**Degrees of spin polarisation near the Fermi level of crystals of four elements**

Using GPAW with PBEsol, the degrees of spin polarisation near the Fermi level were calculated for 11 crystals of four elements. The table shows the results. The mean atomic mass follows from the chemical formula alone and did not need any calculation.

```json
[
  {"crystal": "Mg2CdCuO4 (Pm)", "mean atomic mass (u)": 36.07, "degree of spin polarisation (%)": 91.8},
  {"crystal": "KCrCuN2 (P-4m2)", "mean atomic mass (u)": 36.53, "degree of spin polarisation (%)": 58.0},
  {"crystal": "TiAlCoRh (Pmmm)", "mean atomic mass (u)": 59.17, "degree of spin polarisation (%)": 25.5},
  {"crystal": "Mn2CoNiGe2 (P-6m2)", "mean atomic mass (u)": 62.13, "degree of spin polarisation (%)": 16.6},
  {"crystal": "FeCoNiPd (Pmm2)", "mean atomic mass (u)": 69.97, "degree of spin polarisation (%)": 69.8},
  {"crystal": "Al2Co2CuIr (P-4m2)", "mean atomic mass (u)": 71.27, "degree of spin polarisation (%)": 44.3},
  {"crystal": "Ba2TaOsO6 (P4/mmm)", "mean atomic mass (u)": 74.18, "degree of spin polarisation (%)": 2.2},
  {"crystal": "MnCoMo2Ge2 (P3m1)", "mean atomic mass (u)": 75.17, "degree of spin polarisation (%)": 0.5},
  {"crystal": "TaRuPb2O6 (P4/mmm)", "mean atomic mass (u)": 79.24, "degree of spin polarisation (%)": 36.7},
  {"crystal": "MnNiPdPt (Pmmm)", "mean atomic mass (u)": 103.78, "degree of spin polarisation (%)": 7.1},
  {"crystal": "MnNi3PdPt3 (P4mm)", "mean atomic mass (u)": 115.33, "degree of spin polarisation (%)": 4.8}
]
```

A higher mean atomic mass mostly goes with a lower degree of spin polarisation near the Fermi level in this table. Compare FeCoNiPd with TiAlCoRh. The mean atomic mass of FeCoNiPd is higher (69.97 u against 59.17 u), while its degree of spin polarisation near the Fermi level is higher (69.8 % against 25.5 %). Of all the crystals listed, Mg2CdCuO4 has the highest degree of spin polarisation near the Fermi level (91.8 %) and MnCoMo2Ge2 the lowest (0.5 %). For the 3 crystals that contain copper, the degree of spin polarisation near the Fermi level averages 64.7 %. The other crystals average 20.4 %.